Band gap and formation energy of crystals that contain selenium

Each of the 12 crystals that contain selenium in the table was calculated with PBEsol in VASP, and the columns give the band gap and formation energy that came out.

| crystal | band gap (eV) | formation energy (eV/atom) |
|---|---|---|
| Al4TeSeC2 (R3m) | 0.00 | -0.09 |
| Zn2TeSe (R-3m) | 0.00 | -0.27 |
| Hg5Te2Se3 (R3m) | 0.00 | -0.16 |
| Ge3SnTe2Se2 (Pmmm) | 0.00 | -0.17 |
| HgPb3Se4 (Pm) | 0.00 | -0.32 |
| CdSnSe2 (P-4m2) | 0.19 | -0.30 |
| Ga3InTl4Se8 (P-42m) | 0.30 | -0.52 |
| ZnCdBi4Se8 (C2) | 0.34 | -0.29 |
| BaTeSe (Cc) | 0.37 | -1.25 |
| Cd4Se3S (Pm) | 0.60 | -0.57 |
| Zn5HgSe2S4 (Cm) | 1.19 | -0.66 |
| Ta2BiPSe4O4 (Cm) | 1.45 | -1.31 |

- For the 5 crystals that contain tellurium, the band gap averages 0.07 eV, compared with 0.58 eV for all the others.
- There is a tendency in the table: a higher formation energy mostly comes with a smaller band gap.
- The tendency does not hold for ZnCdBi4Se8 and HgPb3Se4. The formation energy of ZnCdBi4Se8 is higher, -0.29 eV/atom compared with -0.32 eV/atom, but its band gap, 0.34 eV, is larger than that of HgPb3Se4, 0.00 eV.